Crystals that contain bromine: minimum direct gaps

Take 17 crystals that contain bromine. Their minimum direct gaps were worked out with G0W0@PBE in ABINIT 10.8.3, and that is what the table shows. The starting point is a set of structures relaxed with PBEsol, a different method from the one behind these results. We didn't calculate the mean atomic mass. You can read it off the chemical formula.

```
crystal            structure  mean atomic mass (u)  minimum direct gap (eV)
CsGeI2Br                Pmmm                107.85                     2.62
InBr                    Cmcm                 97.36                     1.69
YTlBr4                  Cmmm                102.15                     4.73
SrBrF                 P4/nmm                 62.17                     7.64
LiBr               NiAs type                 43.42                     7.23
TlPbBr3     cubic perovskite                130.26                     2.28
RbPb2AsBr2             P-6m2                122.43                     0.37
RbBr               CsCl type                 82.69                     6.66
CaBr2                 rutile                 66.63                     6.79
Cs2BrCl              Heusler                 95.29                     7.28
K2BrCl                P4/mmm                 48.39                     7.43
CsKBr2                 P-3m1                 82.95                     6.65
MgBr2                 rutile                 61.37                     5.33
LiBr               rock salt                 43.42                     7.27
KBr                rock salt                 59.50                     6.96
AgBr               rock salt                 93.89                     3.96
CsKIBr                  P4mm                 94.70                     6.21
```

Looking across the table, a higher mean atomic mass tends to come with a smaller minimum direct gap. An exception is Cs2BrCl: its mean atomic mass is higher than that of MgBr2 (95.29 u against 61.37 u), yet its minimum direct gap is larger (7.28 eV against 5.33 eV). Comparing SrBrF with LiBr (NiAs type) gives another case that breaks the pattern, since SrBrF has the higher mean atomic mass, 62.17 u compared with 43.42 u, and yet its minimum direct gap of 7.64 eV is larger than the 7.23 eV of LiBr (NiAs type). Of all the crystals here, the minimum direct gap is largest for SrBrF (7.64 eV) and smallest for RbPb2AsBr2 (0.37 eV). Cs2BrCl and AgBr have nearly the same mean atomic mass, 95.29 u and 93.89 u, yet their minimum direct gaps are clearly apart, at 7.28 eV and 3.96 eV.